## Computed Fermi velocity, density and mean nearest-neighbour distance for a set of crystals of three elements

The table below lists the Fermi velocity, density and mean nearest-neighbour distance of 7 crystals of three elements. All values were calculated with r2SCAN in VASP.

| crystal | mean Fermi velocity (×10⁵ m/s) | density (g/cm³) | mean nearest-neighbour distance (Å) |
|---|---|---|---|
| Ta2CuRu (Cmmm) | 5.027 | 14.2 | 2.7497 |
| AuHg2Bi (F-43m) | 8.139 | 13.9 | 3.1522 |
| CaCdAu2 (Heusler) | 9.513 | 10.7 | 3.0164 |
| NiRuGe2 (P4/mmm) | 4.563 | 9.6 | 2.5588 |
| HfNiSi2 (P4/mmm) | 5.371 | 8.7 | 2.6874 |
| TiNb2C (R-3m) | 3.365 | 6.7 | 2.3897 |
| MgCuO2 (R3m) | 1.985 | 4.3 | 1.9368 |

The mean nearest-neighbour distance ranges from 1.9368 Å for MgCuO2 to 3.1522 Å for AuHg2Bi. When we compare mean nearest-neighbour distance and Fermi velocity, we find that the two tend to rise together: a larger mean nearest-neighbour distance mostly goes with a higher Fermi velocity. The tendency does not hold for every pair. Compare Ta2CuRu and HfNiSi2: Ta2CuRu has the larger mean nearest-neighbour distance (2.7497 Å against 2.6874 Å), while its Fermi velocity is lower (5.027 ×10⁵ m/s against 5.371 ×10⁵ m/s).